Sheets that contain niobium compared by density of states near the Fermi level and work function

The density of states near the Fermi level and work function of 6 sheets that contain niobium were calculated with r2SCAN+rVV10 in VASP 6.6.1 and are gathered in the table that follows. All structures were first relaxed with r2SCAN+D3(BJ), and the properties were then calculated on those geometries.

| crystal | form | DOS within 0.2 eV of the Fermi level (states/eV per atom) | work function (eV) |
|---|---|---|---|
| NbS2 | 3 layers | 0.907 | 6.282 |
| NbMoS4 | single layer | 0.452 | 6.188 |
| NbWS4 | 2 layers | 0.413 | 6.115 |
| TaNbPdS6 | single layer | 0.130 | 5.707 |
| NbMoSe4 | single layer | 0.545 | 5.677 |
| NbWTe4 | 2 layers | 0.496 | 5.150 |

No crystal here exceeds NbS2 in work function, and none falls below NbWTe4, whose value of 5.150 eV compares with 6.282 eV for NbS2. Within this table there is no discernible connection between the work function and the density of states near the Fermi level. With a work function of 5.707 eV for TaNbPdS6 and 5.677 eV for NbMoSe4, the two are close in this respect, whereas the density of states near the Fermi level is 0.130 states/eV per atom for TaNbPdS6 and 0.545 states/eV per atom for NbMoSe4.